# Computed Fermi velocity and density of states near the Fermi level for a set of crystals of three elements

The following table reports calculated Fermi velocity and density of states near the Fermi level for 11 crystals of three elements, obtained with MS2 in GPAW 26.7.0. The structures entering the calculations were taken from an earlier relaxation with r2SCAN. The mean atomic mass is determined by the composition and is therefore not an outcome of the calculations.

| crystal | structure | mean Fermi velocity (×10⁵ m/s) | DOS within 0.2 eV of the Fermi level (states/eV per atom) | mean atomic mass (u) |
|---|---|---|---|---|
| GaInSb2 | C222 | 10.84 | 0.38 | 107.0 |
| ZrHfN2 | P4/mmm | 10.13 | 0.31 | 74.4 |
| GaBC | P-6m2 | 9.01 | 0.21 | 30.8 |
| InBC | P-6m2 | 8.94 | 0.21 | 45.9 |
| LiGa2Rh | Heusler | 8.60 | 0.37 | 62.3 |
| Ga2SbP | P4/mmm | 8.13 | 0.53 | 73.0 |
| ZrNbC2 | R-3m | 6.56 | 0.31 | 52.0 |
| HfMoN2 | P4/mmm | 4.81 | 0.62 | 75.6 |
| TaSiC2 | P-4m2 | 4.19 | 0.49 | 58.3 |
| LiSc2Rh | Heusler | 4.03 | 0.61 | 49.9 |
| Rh2IrSn | I4/mmm | 2.35 | 1.09 | 129.2 |

In general, the Fermi velocity decreases as the density of states near the Fermi level increases, so that a higher density of states near the Fermi level mostly goes with a lower Fermi velocity. Comparing GaInSb2 and InBC shows a deviation from this behaviour, since GaInSb2 combines a higher density of states near the Fermi level (0.38 states/eV per atom against 0.21 states/eV per atom) with a Fermi velocity that is higher (10.84 ×10⁵ m/s against 8.94 ×10⁵ m/s). Separating the 3 crystals that contain rhodium from the rest gives mean values of the density of states near the Fermi level of 0.69 states/eV per atom and 0.38 states/eV per atom, respectively.